I run PBEsol calculations in VASP 6.6.1 for 11 point defects in crystals that contain molybdenum, and the table shows the resulting distance to the site's neighbours and maximum gap near the Fermi level.

| crystal | crystal structure | defect | mean distance to neighbours (Å) | max. gap near the Fermi level (eV) |
|---|---|---|---|---|
| WMoO6 | P4cc | N-doped, cell of 32 atoms | 1.81 | 0.249 |
| Rb2MoO4 | C2/m | W-doped, cell of 28 atoms | 1.79 | 4.446 |
| W2MoSe3S3 | – | 16.7% P, sheet | 2.41 | 1.593 |
| MoPO5 | P4/n | 10% N | 1.67 | 1.398 |
| Zn3MoN4 | Pmn2_1 | C-doped, cell of 32 atoms | 2.00 | 1.749 |
| MoS2 | – | 4.17% Cl, sheet | 2.48 | 1.656 |
| K3Mo2IO7 | P6_3/mmc | W-doped, cell of 26 atoms | 1.79 | 2.857 |
| MoSeS | – | 8.33% Cl, sheet | 2.46 | 1.451 |
| Mo3SeS5 | – | 5% Br, sheet | 2.62 | 1.548 |
| Mo2SeS3 | – | 16.7% P, sheet | 2.41 | 1.489 |
| MoO3 | – | 12.5% Ta, sheet | 1.94 | 1.299 |

W-doped Rb2MoO4 has the largest maximum gap near the Fermi level in the table, 4.446 eV, and N-doped WMoO6 the smallest, 0.249 eV. Here the maximum gap near the Fermi level and the distance to the site's neighbours seem unrelated, at least in any way the table makes clear.